Overview of lattice parameter c, formation energy and band gap in crystals of space group P2_1 that contain oxygen

For 7 crystals of space group P2_1 that contain oxygen, we calculated the lattice parameter c, formation energy and band gap with LDA in VASP, and the results are collected below.

| crystal | c (Å) | formation energy (eV/atom) | band gap (eV) |
|---|---|---|---|
| ZrTiO4 | 5.0643 | -3.65 | 2.6 |
| ZrHfO4 | 5.2205 | -3.96 | 3.7 |
| ZrNbO4 | 5.2448 | -3.40 | 0.0 |
| ZrGeO4 | 5.2455 | -2.88 | 3.4 |
| Hf2TeSO2 | 5.7954 | -2.51 | 1.7 |
| Zr2TeSO2 | 5.8449 | -2.50 | 1.4 |
| ZrHfTeSO2 | 5.8544 | -2.51 | 1.6 |

The lattice parameter c is largest for ZrHfTeSO2 and smallest for ZrTiO4, at 5.8544 Å and 5.0643 Å respectively. The formation energy and the lattice parameter c go roughly together in this table, in that a higher formation energy usually comes with a larger lattice parameter c. This does not hold for ZrTiO4 and ZrHfO4. The formation energy of ZrTiO4 is higher (-3.65 eV/atom against -3.96 eV/atom), but its lattice parameter c of 5.0643 Å is smaller than the 5.2205 Å of ZrHfO4.